Listed below are 10 gallium-doped crystals with their substitution energy, maximum gap near the Fermi level and change in volume per atom. All values were calculated with PBEsol, using Quantum ESPRESSO.

```
crystal    crystal structure                      defect  substitution energy (eV)  max. gap near the Fermi level (eV)  change in volume (%)
BeF2                  P6_222  Ga-doped, cell of 27 atoms                     4.651                                4.13                 2.790
ZnSiO3                   R32  Ga-doped, cell of 40 atoms                     3.600                                3.11                 1.564
ScAlN2                 P-3m1  Ga-doped, cell of 48 atoms                     2.301                                0.27                 0.480
Sc2AlInN4               Pmm2  Ga-doped, cell of 32 atoms                     1.912                                1.30                 0.552
CaGeN2                 I-42d  Ga-doped, cell of 32 atoms                     1.436                                2.71                -0.139
GeC              zinc blende  Ga-doped, cell of 32 atoms                     0.994                                1.54                 0.283
MgZn2O3                 P3m1  Ga-doped, cell of 36 atoms                    -0.109                                0.99                 0.689
AlInAs2                P-4m2  Ga-doped, cell of 32 atoms                    -0.224                                0.67                -1.324
InF3                    R-3c  Ga-doped, cell of 32 atoms                    -0.297                                4.08                -3.386
LiCd5O3F5                R3m  Ga-doped, cell of 28 atoms                    -1.614                                0.38                -3.595
```

A larger change in volume per atom tends to go with a higher substitution energy, though not in every case. One exception: Ga-doped MgZn2O3 has a larger change in volume per atom than Ga-doped ScAlN2, 0.689 % against 0.480 %, but a lower substitution energy, -0.109 eV against 2.301 eV. The substitution energy ranges from -1.614 eV for Ga-doped LiCd5O3F5 to 4.651 eV for Ga-doped BeF2.

Defect energies here are for neutral defects, with atoms exchanged with the pure elements.